The table below lists the elastic constant C13 and elastic constant C33 of 6 crystals that contain scandium. All values were calculated with revPBE in SIESTA 5.4.2.

```
crystal    structure  C13 (GPa)  C33 (GPa)
ScAlAg2O4      P-3m1      61.53      351.9
YSc2N3         P-3m1      73.75      369.9
ScInN2          R-3m      79.91      330.0
ScInN2         P-4m2     104.25      151.6
ScGaO3           R32     105.10      256.2
ScInN2        P4/mmm     111.31      249.7
```

Of the crystals in the table, YSc2N3 has the highest elastic constant C33, 369.9 GPa, and ScInN2 (P-4m2) has the lowest, 151.6 GPa. There is a general tendency for the elastic constant C33 to be lower where the elastic constant C13 is higher. The trend does not hold for YSc2N3 and ScAlAg2O4. Although the elastic constant C13 of YSc2N3 is higher (73.75 GPa compared with 61.53 GPa), its elastic constant C33 of 369.9 GPa is higher than the 351.9 GPa of ScAlAg2O4.